**Calculated density and volume per atom of crystals of two elements**

For 13 crystals of two elements, the table gives the density and volume per atom. The calculations used RPBE+D4 as implemented in VASP. The column for mean atomic mass is derived from the formula alone.

| crystal | structure | density (g/cm³) | mean atomic mass (u) | volume per atom (Å³) |
|---|---|---|---|---|
| TiAl3 | I4/mmm | 3.5 | 32.20 | 15.37 |
| Mg3Sb2 | P-3m1 | 4.2 | 63.29 | 25.26 |
| MgS | rock salt | 2.8 | 28.18 | 16.96 |
| PbO2 | fluorite | 10.2 | 79.73 | 13.00 |
| MoTe2 | P6_3/mmc | 8.3 | 117.05 | 23.48 |
| TiC | rock salt | 5.0 | 29.94 | 9.92 |
| BiTe | rock salt | 8.6 | 168.29 | 32.43 |
| PdBi2 | C2/m | 11.8 | 174.79 | 24.68 |
| MnAs | NiAs type | 7.2 | 64.93 | 15.01 |
| AgBr | rock salt | 6.6 | 93.89 | 23.49 |
| Cu2O | Pn-3m | 6.1 | 47.70 | 12.92 |
| SnTe | rock salt | 6.6 | 123.16 | 30.82 |
| ZnS | P6_3mc | 4.2 | 48.72 | 19.31 |

The density ranges from 2.8 g/cm³ for MgS to 11.8 g/cm³ for PdBi2. In general, a higher density goes with a higher mean atomic mass, with some exceptions.

For PbO2 and SnTe the order is not as expected. PbO2 has a higher density (10.2 g/cm³ against 6.6 g/cm³) and a lower mean atomic mass (79.73 u against 123.16 u). The atoms of SnTe are heavier than those of PbO2, yet SnTe is less dense. The reason is the space they occupy. The volume per atom is 30.82 Å³ for SnTe and 13.00 Å³ for PbO2.